This table holds calculated distance to the site's neighbours, change in volume per atom and maximum gap near the Fermi level for 11 point defects in crystals that contain silicon. The method is r2SCAN, and the program is VASP.

| crystal | crystal structure | defect | mean distance to neighbours (Å) | change in volume (%) | max. gap near the Fermi level (eV) |
|---|---|---|---|---|---|
| SiGe2Sn | I-42d | As-doped, cell of 32 atoms | 2.575 | 0.688 | 0.3 |
| TiSiN2O | P2_1 | 25% Sc | 2.050 | 2.604 | 2.9 |
| SiC | P6_3mc | 4.17% Mo | 2.026 | 1.572 | 0.9 |
| SiC3 | P3m1 | In-doped, cell of 36 atoms | 2.035 | 3.083 | 1.2 |
| SiGe5N8 | Pm | 20% In | 2.056 | 6.701 | 1.7 |
| HfSiC2 | R3m | Sb-doped, +2.25% biaxial strain in the (0001) plane, cell of 28 atoms | 2.244 | 1.224 | 1.1 |
| Si7Ge | Pm | 3.57% P | 2.345 | −0.597 | 0.4 |
| Si | diamond | 1.85% Al | 2.417 | 0.567 | 0.7 |
| Si3N4 | Fd-3m | 3.12% C | 1.890 | 0.614 | 3.0 |
| SiO2 | I-42d | F-doped, cell of 24 atoms | 1.877 | 4.286 | 4.8 |
| SiGe | P-6m2 | 4.17% P | 2.370 | −0.534 | 0.4 |

Crystals with a larger distance to the site's neighbours mostly have a smaller maximum gap near the Fermi level. Compare SiGe5N8 with 20% In with SiC with 4.17% Mo. With 2.056 Å, SiGe5N8 with 20% In has the larger distance to the site's neighbours (against 2.026 Å), yet its maximum gap near the Fermi level of 1.7 eV is larger than the 0.9 eV of SiC with 4.17% Mo.

Distance to the site's neighbours ranges from 1.877 Å for F-doped SiO2 to 2.575 Å for As-doped SiGe2Sn. Mean distance to the site's neighbours: 2.337 Å for the 4 crystals that contain germanium, 2.077 Å for the rest. With almost equal distances to the site's neighbours, 2.050 Å and 2.026 Å, TiSiN2O with 25% Sc and SiC with 4.17% Mo still differ clearly in maximum gap near the Fermi level: 2.9 eV against 0.9 eV.